### Calculated electronic permittivity and volume per atom of crystals that contain barium

For 6 crystals that contain barium, Quantum ESPRESSO 7.5 calculations at the PBE level give the electronic permittivity and volume per atom shown below.

```
crystal            electronic relative permittivity  volume per atom (Å³)
BaTe (rock salt)                               5.95                44.184
BaSe (rock salt)                               5.25                37.023
BaC2 (I4/mmm)                                  3.47                23.334
Ba3CdF8 (Pm-3m)                                2.46                18.710
Ba2HfO4 (I4/mmm)                               4.32                16.916
BaNa2MgP2O8 (P-3)                              2.80                12.646
```

The largest volume per atom belongs to BaTe (44.184 Å³), the smallest to BaNa2MgP2O8 (12.646 Å³). The electronic permittivity is mostly higher where the volume per atom is larger. Against this tendency, the volume per atom of BaC2 exceeds that of Ba2HfO4 (23.334 Å³ against 16.916 Å³), while its electronic permittivity is lower: 3.47 against 4.32.

Calculated with PBE, volumes are usually a little larger than measured. Densities are correspondingly a little too low.